### Point defects in crystals that contain vanadium and their calculated maximum shift of a host atom, maximum atomic spin moment, defect formation energy and outward shift of the neighbours

We have now completed PBEsol calculations in the unnamed plane-wave code for 9 point defects in crystals that contain vanadium, and the table below gives the resulting maximum shift of a host atom, maximum atomic spin moment, defect formation energy and outward shift of the neighbours for each of them.

```
crystal,crystal structure,defect,max. shift of a host atom (Å),max. spin moment of an atom (μB),defect formation energy (eV),mean outward shift of neighbours (Å)
CsVBr3,P6_3/mmc,"V vacancy, cell of 29 atoms",0.41,2.260,-0.9,0.30
NbVC2,P-6m2,"Nb-on-V antisite, cell of 36 atoms",0.08,0.050,-0.1,0.07
V2MnFe,P4/mmm,"Fe-on-V antisite, cell of 32 atoms",0.06,2.508,0.5,0.03
TiVO4,Pc,"V-on-Ti antisite, cell of 36 atoms",0.09,0.823,1.9,-0.03
Li2VAlO4,Pmmn,"V-on-Li antisite, cell of 32 atoms",0.14,1.596,2.8,0.01
Ti3VO8,Cmmm,"O vacancy (site 2 of 3), cell of 23 atoms",0.37,1.105,4.4,0.32
V2Mn2O7,C2/m,"O vacancy (3-fold site), cell of 32 atoms",0.37,3.735,4.5,0.25
Li2V2MnFeO8,C2/m,"O vacancy (next to 1 Fe, 1 Li and 1 V), cell of 41 atoms",0.13,3.792,5.3,0.02
VWS4,–,"V vacancy, sheet, cell of 35 atoms",0.05,0.383,6.5,0.02
```

- The defect formation energy ranges from -0.9 eV for the V vacancy in CsVBr3 up to 6.5 eV for the V vacancy in VWS4.
- The defect formation energy and the outward shift of the neighbours do not appear to be connected in any clear way for these crystals.
- For the rest of the table the mean defect formation energy is 1.5 eV, whereas for the 5 crystals that contain oxygen it is 3.8 eV.

All defects considered here are neutral, with energies given for atoms exchanged with the pure elements.